For 9 crystals that contain silver, the volume per atom and density come from calculations with SevenNet-l3i5 in SevenNet. The table collects them.

| crystal | volume per atom (Å³) | density (g/cm³) |
|---|---|---|
| LaTa2AgO7 (I-4m2) | 15.14 | 7.2 |
| CuAgF2 (P4/mmm) | 14.22 | 6.1 |
| TiAg (WC type) | 17.86 | 7.2 |
| In4NiAg (I422) | 20.86 | 8.3 |
| AgRu (P4/mmm) | 15.73 | 11.0 |
| AlGaAg2O4 (P2/m) | 11.96 | 6.5 |
| Cu3Ag3Sn2 (Pmm2) | 17.09 | 9.1 |
| AlAgTeS (I2_12_12_1) | 26.35 | 4.6 |
| MgAg2C2O6 (R-3) | 11.58 | 4.7 |

Of all crystals in the table, AlAgTeS has the largest volume per atom and MgAg2C2O6 the smallest. The data give no clear trend between the density and the volume per atom. Density is the mean atomic mass divided by the volume per atom. With mass in u and volume in Å³, multiply by 1.6605 to get g/cm³. The mean volume per atom is 12.89 Å³ for the 3 crystals that contain oxygen, and 18.68 Å³ for the others.